# Calculated net spin moment per atom and degree of spin polarisation near the Fermi level of crystals of three elements

The table below lists the net spin moment per atom and degree of spin polarisation near the Fermi level of 10 crystals of three elements, all calculated with PBEsol in VASP.

<table>
<tr><th>crystal</th><th>structure</th><th>net moment per atom (μB)</th><th>degree of spin polarisation (%)</th></tr>
<tr><td>MnNi3N</td><td>P4/mmm</td><td>0.74</td><td>11.82</td></tr>
<tr><td>FeNiP4</td><td>P2/m</td><td>0.09</td><td>19.92</td></tr>
<tr><td>CoPtMo6</td><td>Pm-3</td><td>0.20</td><td>21.16</td></tr>
<tr><td>CoPd6Pt</td><td>R-3m</td><td>0.37</td><td>30.50</td></tr>
<tr><td>LaIn2Fe</td><td>Cmmm</td><td>0.51</td><td>35.94</td></tr>
<tr><td>CrFeBi2</td><td>P-3m1</td><td>1.16</td><td>46.44</td></tr>
<tr><td>Co3Ni2Pt3</td><td>Pmm2</td><td>0.95</td><td>61.75</td></tr>
<tr><td>CoCu2Ag</td><td>P2</td><td>0.37</td><td>61.79</td></tr>
<tr><td>Fe3CoPd3</td><td>Cm</td><td>1.59</td><td>69.86</td></tr>
<tr><td>EuZn2Sb2</td><td>P-3m1</td><td>1.39</td><td>91.48</td></tr>
</table>

If you plot the degree of spin polarisation near the Fermi level against the net spin moment per atom, most points follow a rising trend, so a larger net spin moment per atom usually means a higher degree of spin polarisation near the Fermi level. Not every pair follows the trend. Compare MnNi3N and CoPd6Pt: the net spin moment per atom is 0.74 μB for MnNi3N and 0.37 μB for CoPd6Pt, while the degree of spin polarisation near the Fermi level is 11.82 % and 30.50 %, so here the degree of spin polarisation near the Fermi level is lower for the crystal whose net spin moment per atom is larger. Another counterexample is found in CrFeBi2 and CoCu2Ag, since CrFeBi2 has the larger net spin moment per atom of the two (1.16 μB, compared with 0.37 μB for CoCu2Ag) and yet its degree of spin polarisation near the Fermi level, 46.44 %, is lower than the 61.79 % of CoCu2Ag. The net spin moment per atom is largest for Fe3CoPd3, at 1.59 μB, and smallest for FeNiP4, at 0.09 μB.